Consider the 10 crystals that contain zirconium in the table below, whose density, formation energy and volume per atom have been obtained from SevenNet-l3i5 calculations run in SevenNet.

```
crystal     structure  density (g/cm³)  formation energy (eV/atom)  volume per atom (Å³)
KScZr2O6         Amm2              4.1                      -2.982                 14.62
ZrCo2Si2       I4/mmm              6.5                      -0.827                 13.58
Zr2TiN3          Immm              6.6                      -1.681                 11.44
Ca2ZrTiO6      P4/mmm              4.0                      -3.050                 13.09
BaSrZrNbO6      F-43m              5.8                      -2.964                 14.55
Zr3GeO8          P2/m              5.3                      -2.831                 12.43
ZrHfVN3          Imm2              9.1                      -1.467                 11.04
ZrHf2TaSi8       C222              7.5                      -0.537                 15.79
ZrTi2V2N5        Immm              6.2                      -1.408                  9.69
La2ZrPbO6         R-3              6.6                      -2.870                 16.97
```

If we compare the volume per atom with the formation energy, no clear pattern emerges from these crystals. The volume per atom ranges from 9.69 Å³ for ZrTi2V2N5 up to 16.97 Å³ for La2ZrPbO6.